Calculated maximum zone-centre phonon frequency without LO shift, minimum optical phonon frequency and mean nearest-neighbour distance of crystals that contain tantalum

This table shows the maximum zone-centre phonon frequency without LO shift, minimum optical phonon frequency and mean nearest-neighbour distance of 16 crystals that contain tantalum. None of the values is measured: all were calculated in MACE with MACE-MPA-0+D3(BJ).

```
crystal      structure  max. phonon at Γ, no LO shift (cm⁻¹)  min. optical phonon at Γ (cm⁻¹)  mean nearest-neighbour distance (Å)
NaLiTaNbSe6         R3                                275.58                             29.4                               2.5221
NaLiTaNbS6          R3                                448.37                             49.9                               2.3705
YTaO4            P-4m2                                672.40                           -124.8                               2.1381
TaSbO4            Cmmm                                685.13                           -117.2                               2.0457
Ba2TaBiO6         Amm2                                752.97                             26.6                               2.1584
ScTaPb2O6       P2_1/c                                781.00                            -27.5                               2.1337
Na2TaNbO6           R3                                782.72                            135.4                               2.0185
ScTaO4            Cmmm                                792.94                             46.5                               2.0056
LaLuTa2O8           C2                                794.40                             94.2                               1.9812
Cs3TaNb2O9        P4mm                                835.25                             34.3                               2.1388
TaNbSb2O10          Pm                                860.39                           -134.4                               1.9482
CaTaBiO6         F-43m                                872.90                           -204.4                               2.0848
Li2TaPO6          P4/m                                908.43                           -506.8                               1.8803
NaLiTaNbO6          R3                                911.94                            124.0                               1.9761
Li2TaNbO6       P4/mmm                                913.98                           -248.8                               2.1069
ScTaO4          Cmc2_1                                966.80                             56.8                               1.9609
```

There is a tendency in the table for the maximum zone-centre phonon frequency without LO shift to be lower where the mean nearest-neighbour distance is larger. The tendency is not without exceptions. Compare Cs3TaNb2O9 with TaSbO4: the mean nearest-neighbour distance of Cs3TaNb2O9, 2.1388 Å, is larger than the 2.0457 Å of TaSbO4, and yet the maximum zone-centre phonon frequency without LO shift of Cs3TaNb2O9, 835.25 cm⁻¹, is higher than that of TaSbO4, 685.13 cm⁻¹. The same kind of exception appears for Li2TaNbO6 and LaLuTa2O8. Although the mean nearest-neighbour distance of Li2TaNbO6 (2.1069 Å) is larger than that of LaLuTa2O8 (1.9812 Å), the maximum zone-centre phonon frequency without LO shift of Li2TaNbO6 (913.98 cm⁻¹) is higher than that of LaLuTa2O8 (794.40 cm⁻¹). A clear trend appears in NaLiTaNbO6 1.9761 Å, NaLiTaNbS6 2.3705 Å, NaLiTaNbSe6 2.5221 Å, where only one element changes down a group: the mean nearest-neighbour distance increases from each crystal to the next. Among the crystals in the table, NaLiTaNbSe6 has the largest mean nearest-neighbour distance (2.5221 Å), and Li2TaPO6 has the smallest mean nearest-neighbour distance (1.8803 Å).

The phonon frequencies below follow the usual convention: imaginary frequencies are written as negative numbers. Any negative value therefore tells us that this form of the structure is not stable.